For 15 crystals of space group Amm2, the mean nearest-neighbour distance and density were calculated with PET-OMAD-S, using UPET, and are listed in the table. The column for mean atomic mass needs no calculation, since the formula determines it.

| crystal | mean nearest-neighbour distance (Å) | density (g/cm³) | mean atomic mass (u) |
|---|---|---|---|
| ZrTiGe2 | 2.6473 | 6.891 | 71.1 |
| TiAlRu | 2.5772 | 6.472 | 58.6 |
| Zr3Ru2WSi3 | 2.5658 | 8.683 | 82.7 |
| AlIn3P4 | 2.4559 | 4.271 | 61.9 |
| NiWSi | 2.4105 | 12.305 | 90.2 |
| Ga4Sb3N | 2.3009 | 5.812 | 82.3 |
| In4AsN3 | 2.2299 | 6.532 | 72.0 |
| BaSrZr2O6 | 2.2035 | 5.818 | 50.3 |
| Ba2CaHf3O9 | 2.1721 | 7.826 | 66.3 |
| WMoN2 | 2.1583 | 12.782 | 77.0 |
| Sc5GaN6 | 2.0810 | 4.095 | 31.5 |
| Hf3TiO8 | 1.9897 | 9.289 | 59.3 |
| PbTiO3 | 1.9842 | 8.146 | 60.6 |
| MgZn3O4 | 1.9427 | 4.777 | 35.6 |
| LiB2C4 | 1.6035 | 1.921 | 10.9 |

Crystals with a higher density tend to have a higher mean atomic mass as well. For Hf3TiO8 and Ga4Sb3N, the relation is reversed. The density of Hf3TiO8 is higher (9.289 g/cm³ against 5.812 g/cm³), but its mean atomic mass is lower (59.3 u against 82.3 u).

Even with heavier atoms, Ga4Sb3N ends up less dense than Hf3TiO8. Each atom of Ga4Sb3N occupies 23.507 Å³, while each atom of Hf3TiO8 occupies 10.597 Å³, and density is mean atomic mass over volume per atom. The density ranges from 1.921 g/cm³ for LiB2C4 to 12.782 g/cm³ for WMoN2.